The table below lists outward shift of the neighbours, defect formation energy and maximum shift of a host atom for 9 point defects in crystals that contain aluminium, all calculated with PET-OMat-S in UPET.

| crystal | crystal structure | defect | mean outward shift of neighbours (Å) | defect formation energy (eV) | max. shift of a host atom (Å) |
|---|---|---|---|---|---|
| AlMo3 | Pm-3n | Mo vacancy, cell of 31 atoms | -0.01 | 2.8 | 0.106 |
| Ga3AlAs4 | Pmm2 | Al-on-As antisite (next to 2 Al and 2 Ga), cell of 32 atoms | 0.05 | 2.8 | 0.086 |
| ScAl2InN4 | P3m1 | In-on-Sc antisite, cell of 32 atoms | 0.06 | 3.6 | 0.106 |
| Al2Ga4PN5 | P3m1 | Al vacancy (next to 1 N), cell of 35 atoms | 0.07 | 0.9 | 0.681 |
| Ti2AlC | P6_3/mmc | Ti vacancy, cell of 31 atoms | 0.08 | 5.1 | 0.082 |
| AlSi2O6 | C222 | Al-on-Si antisite, cell of 36 atoms | 0.11 | 2.4 | 0.338 |
| Sc4Al3GaN8 | Pm | Al vacancy (site 1 of 3), cell of 31 atoms | 0.19 | 6.6 | 0.251 |
| Al3Ga4Sb7 | R3m | Sb-on-Ga antisite (site 4 of 4), cell of 42 atoms | 0.26 | 1.6 | 0.277 |
| Al4Sb3As | I-42m | Sb-on-Al antisite, cell of 32 atoms | 0.26 | 1.6 | 0.365 |

At one end of the maximum shift of a host atom range we find the Al vacancy in Al2Ga4PN5 with 0.681 Å, and at the other end the Ti vacancy in Ti2AlC with 0.082 Å. As a rule, crystals with a larger maximum shift of a host atom here have a lower defect formation energy, though not every pair follows it. The tendency does not hold for the Al vacancy in Sc4Al3GaN8 and the Al-on-As antisite in Ga3AlAs4. The maximum shift of a host atom is 0.251 Å for the Al vacancy in Sc4Al3GaN8 and 0.086 Å for the Al-on-As antisite in Ga3AlAs4, while the defect formation energy is 6.6 eV and 2.8 eV respectively, so the defect formation energy of the Al vacancy in Sc4Al3GaN8 is higher. The defects are neutral, and their energies are for atoms exchanged with the pure elements.